Calculated values of the effective hole masses for 14 crystals of space group Cm are summarized below. The calculations used r2SCAN as implemented in GPAW. The mean atomic mass in the table is not a result of the calculations but follows directly from the formula.

| crystal | hole mass (mₑ) | mean atomic mass (u) |
|---|---|---|
| Al3Ga4As7 | 0.188 | 63.2 |
| Zn3CdHg2Se3S3 | 0.204 | 86.9 |
| Ge6Te5Se | 0.212 | 96.1 |
| Al3SbAs2 | 0.254 | 58.8 |
| Al3SbAsP | 0.275 | 51.4 |
| Zn3CdHg2S6 | 0.329 | 75.2 |
| Al4AsP3 | 0.340 | 34.5 |
| Ge2Bi2Se5 | 0.385 | 106.5 |
| AlIn3B2N6 | 0.426 | 39.8 |
| GaAlN2 | 0.624 | 31.2 |
| ScInN2 | 0.780 | 46.9 |
| ScAlN2 | 1.232 | 25.0 |
| ScB3N4 | 1.639 | 16.7 |
| Mg2SiGeO6 | 2.820 | 24.5 |

The largest effective hole mass in the table belongs to Mg2SiGeO6 (2.820 mₑ), and the smallest to Al3Ga4As7 (0.188 mₑ). In general, the mean atomic mass is lower where the effective hole mass is larger, with some exceptions. Compared with Al3Ga4As7, Ge2Bi2Se5 has a larger effective hole mass (0.385 mₑ versus 0.188 mₑ) but a mean atomic mass that is higher (106.5 u versus 63.2 u), contrary to the general tendency.